For this report I calculated the volume per atom and density of 13 crystals of space group P6_3/mmc with r2SCAN, using VASP, and the results are collected in the table. The column with the mean atomic mass only depends on the formula, so it is not a calculated result.

| crystal | volume per atom (Å³) | mean atomic mass (u) | density (g/cm³) |
|---|---|---|---|
| Re | 14.70 | 186.2 | 21.0 |
| SrTl2 | 31.55 | 165.5 | 8.7 |
| Cs | 123.69 | 132.9 | 1.8 |
| I | 56.98 | 126.9 | 3.7 |
| BiSe2 | 28.54 | 122.3 | 7.1 |
| CdTe | 34.20 | 120.0 | 5.8 |
| InP | 24.96 | 72.9 | 4.8 |
| GaAs | 22.57 | 72.3 | 5.3 |
| Zn | 14.45 | 65.4 | 7.5 |
| S | 23.37 | 32.1 | 2.3 |
| Na | 37.17 | 23.0 | 1.0 |
| N | 26.34 | 14.0 | 0.9 |
| H | 16.40 | 1.0 | 0.1 |

- The density ranges from 0.1 g/cm³ for H to 21.0 g/cm³ for Re.
- When I compared the mean atomic mass with the density, a higher mean atomic mass was most of the time linked to a higher density.
- For Cs and Zn, the relation is reversed. The mean atomic mass of Cs is higher (132.9 u against 65.4 u), but its density is lower (1.8 g/cm³ against 7.5 g/cm³).
- At first it seemed odd to me that Cs is less dense than Zn while having heavier atoms. The explanation is that the volume per atom is 123.69 Å³ in Cs against 14.45 Å³ in Zn, and density is mean atomic mass divided by volume per atom.